Survey of films with (10-10) faces with respect to ionisation energy, electron affinity and mean nearest-neighbour distance

Calculations with PBEsol in VASP 6.6.1 were carried out for 9 films with (10-10) faces. The table gives the resulting ionisation energy, electron affinity and mean nearest-neighbour distance.

<table>
<tr><th>crystal</th><th>crystal structure</th><th>film</th><th>ionisation energy (eV)</th><th>electron affinity (eV)</th><th>mean nearest-neighbour distance (Å)</th></tr>
<tr><td>Sr4Se3S(10-10)</td><td>R-3m</td><td>5.0 Å</td><td>3.5</td><td>3.4</td><td>2.895</td></tr>
<tr><td>InSb(10-10)</td><td>wurtzite</td><td>12.0 Å</td><td>4.6</td><td>4.0</td><td>2.798</td></tr>
<tr><td>GaSb(10-10)</td><td>–</td><td>8 Å, Sb at the surface</td><td>4.6</td><td>4.1</td><td>2.612</td></tr>
<tr><td>ZnTe(10-10)</td><td>wurtzite</td><td>3.7 Å</td><td>5.4</td><td>3.2</td><td>2.564</td></tr>
<tr><td>Al6SbAs5(10-10)</td><td>P31m</td><td>12.2 Å</td><td>5.3</td><td>4.0</td><td>2.454</td></tr>
<tr><td>GaP(10-10)</td><td>wurtzite</td><td>10.0 Å</td><td>5.2</td><td>3.9</td><td>2.311</td></tr>
<tr><td>Ga3As2N(10-10)</td><td>–</td><td>10 Å, N at the surface</td><td>4.9</td><td>4.7</td><td>2.197</td></tr>
<tr><td>YAuO2(10-10)</td><td>P6_3/mmc</td><td>15.3 Å</td><td>5.5</td><td>2.9</td><td>2.056</td></tr>
<tr><td>BN(10-10)</td><td>wurtzite</td><td>8.8 Å</td><td>6.4</td><td>2.7</td><td>1.497</td></tr>
</table>

Across the table, the mean nearest-neighbour distance tends to decrease as the ionisation energy increases, though not in every case. One departure from the trend concerns ZnTe(10-10) and Ga3As2N(10-10). With an ionisation energy of 5.4 eV, ZnTe(10-10) lies above Ga3As2N(10-10) at 4.9 eV, but its mean nearest-neighbour distance, 2.564 Å, is larger than that of Ga3As2N(10-10), 2.197 Å. At the two ends of the range in ionisation energy are Sr4Se3S(10-10), with 3.5 eV, and BN(10-10), with 6.4 eV.